The net spin moments per atom of 10 crystals that contain oxygen are listed below. They were computed with VASP, using revTPSS. All structures had first been relaxed with PBEsol. Unlike the other columns, the mean atomic mass comes from the formula alone.

| crystal | mean atomic mass (u) | net moment per atom (μB) |
|---|---|---|
| HfVO4 (P-4m2) | 48.90 | 0.2 |
| ZrTiNb2O8 (Pmm2) | 37.74 | 0.2 |
| VSnO4 (Cmmm) | 38.94 | 0.2 |
| La4CuPtO8 (Cmmm) | 67.30 | 0.0 |
| Hf2NbMoO8 (Amm2) | 56.15 | 0.1 |
| Nb2VMoO8 (Pm) | 38.39 | 0.2 |
| ZrNb2MoO8 (Pmm2) | 41.75 | 0.3 |
| Li2MnO2 (P-3m1) | 20.16 | 1.0 |
| KCrAs2O7 (C2) | 32.08 | 0.3 |
| Mg2CdFeO4 (P4/mmm) | 35.11 | 0.4 |

The net spin moment per atom of Li2MnO2 is 1.0 μB, the largest in the table. The net spin moment per atom of La4CuPtO8 is 0.0 μB, the smallest. The table shows an inverse link. A larger net spin moment per atom mostly comes with a lower mean atomic mass. Compare ZrNb2MoO8 with ZrTiNb2O8. The net spin moment per atom is larger for ZrNb2MoO8 (0.3 μB) than for ZrTiNb2O8 (0.2 μB). Still, the mean atomic mass of ZrNb2MoO8 is higher, at 41.75 u against 37.74 u.